Computed density, formation energy and lattice parameter c of crystals of space group C2 that contain molybdenum

I ran SevenNet-0 calculations in SevenNet for 6 crystals of space group C2 that contain molybdenum, and the table gives their density, formation energy and lattice parameter c.

| crystal | density (g/cm³) | formation energy (eV/atom) | c (Å) |
|---|---|---|---|
| Pd7PtMo4 | 12.01 | -0.1799 | 4.853 |
| Pd5Pt3Mo4 | 13.58 | -0.2749 | 4.841 |
| CoRu4Mo3 | 10.78 | 0.0014 | 4.870 |
| W2MoSiGe5 | 10.42 | -0.1162 | 6.751 |
| Pd3Pt5Mo4 | 15.12 | -0.3467 | 4.839 |
| Co4RuMo3 | 9.89 | 0.0205 | 4.746 |

In this set, W2MoSiGe5 has the largest lattice parameter c and Co4RuMo3 the smallest lattice parameter c, with values of 6.751 Å and 4.746 Å. Across the table, the lattice parameter c and the density vary without a clear pattern between them. A pair with almost equal lattice parameter c is CoRu4Mo3 and Pd3Pt5Mo4, at 4.870 Å and 4.839 Å. Their density differs clearly, at 10.78 g/cm³ and 15.12 g/cm³.